Crystals that contain ruthenium: density of states near the Fermi level, degree of spin polarisation near the Fermi level and net spin moment per atom

Below are density of states near the Fermi level, degree of spin polarisation near the Fermi level and net spin moment per atom for 10 crystals that contain ruthenium. Every value comes from PBEsol calculations done in SIESTA. These calculations do not show whether all of these crystals can be made. Some exist only on paper.

| crystal | DOS within 0.2 eV of the Fermi level (states/eV per atom) | degree of spin polarisation (%) | net moment per atom (μB) |
|---|---|---|---|
| Co2RhRu2 (R3m) | 1.4 | 4.6 | 0.4 |
| SrCaRu2O6 (P4/mmm) | 0.6 | 12.3 | 0.3 |
| ScRuBi2O6 (P4/mmm) | 0.4 | 23.4 | 0.1 |
| TaCrRu2N4 (P3m1) | 0.7 | 25.9 | 0.2 |
| LaRu2BiO6 (R32) | 0.7 | 36.4 | 0.2 |
| ZrMn2Ru4Mo (R-3m) | 0.7 | 61.8 | 1.0 |
| Ca2ZrRuO6 (Fm-3m) | 0.3 | 63.0 | 0.2 |
| Co7Ru (Im-3m) | 1.5 | 75.8 | 1.7 |
| Al2RuBiO6 (R3) | 0.4 | 94.1 | 0.1 |
| Sr2RuSnO6 (I4/m) | 0.5 | 99.2 | 0.2 |

Sorting by net spin moment per atom roughly sorts by density of states near the Fermi level as well, with a larger net spin moment per atom usually meaning a higher density of states near the Fermi level. Not every pair follows the tendency. The net spin moment per atom of SrCaRu2O6 is larger than that of TaCrRu2N4 (0.3 μB versus 0.2 μB), while its density of states near the Fermi level of 0.6 states/eV per atom is lower than the 0.7 states/eV per atom of TaCrRu2N4. Among the 6 crystals that contain oxygen, the mean net spin moment per atom comes to 0.2 μB, while the others have a mean of 0.8 μB.